Calculated outward shift of the neighbours, defect formation energy and maximum shift of a host atom of magnesium vacancies in crystals that contain oxygen

For 10 magnesium vacancies in crystals that contain oxygen I ran SevenNet-l3i5 calculations in SevenNet. The table shows the resulting outward shift of the neighbours, defect formation energy and maximum shift of a host atom.

```
crystal     crystal structure                                      defect  mean outward shift of neighbours (Å)  defect formation energy (eV)  max. shift of a host atom (Å)
Mg2Zn3O5                  R3m  Mg vacancy (site 1 of 2), cell of 29 atoms                                  0.31                         7.799                          0.312
MgZnO2                     Cm  Mg vacancy (site 1 of 3), cell of 35 atoms                                  0.31                         7.883                          0.600
CaMgO2                   R-3m                Mg vacancy, cell of 27 atoms                                  0.21                         7.583                          0.224
MgScGaO4                 Imma                Mg vacancy, cell of 27 atoms                                  0.16                         8.053                          0.185
MgGaInO4                  R3m                Mg vacancy, cell of 27 atoms                                  0.15                         8.406                          0.165
Mg2ZnO3                  C2/m  Mg vacancy (site 1 of 2), cell of 23 atoms                                  0.13                         7.278                          0.142
MgCdSn2O6                  R3                Mg vacancy, cell of 39 atoms                                  0.12                         7.753                          0.157
Mg5ZnO6                  Cmmm  Mg vacancy (site 1 of 3), cell of 23 atoms                                  0.12                         7.400                          0.202
MgGeO3                    R-3                Mg vacancy, cell of 39 atoms                                  0.08                         7.933                          0.170
BaSrMgTeO6              F-43m                Mg vacancy, cell of 39 atoms                                  0.05                         7.677                          0.156
```

I get the highest defect formation energy for the Mg vacancy in MgGaInO4, 8.406 eV, and the lowest defect formation energy for the Mg vacancy in Mg2ZnO3, 7.278 eV. The defect formation energy tells you little about the outward shift of the neighbours in this table. I don't see a consistent pattern. Taking only the 4 crystals that contain zinc, the average defect formation energy is 7.590 eV. The remaining crystals average 7.901 eV.

These are neutral defects. Their energies are for atoms exchanged with the pure elements.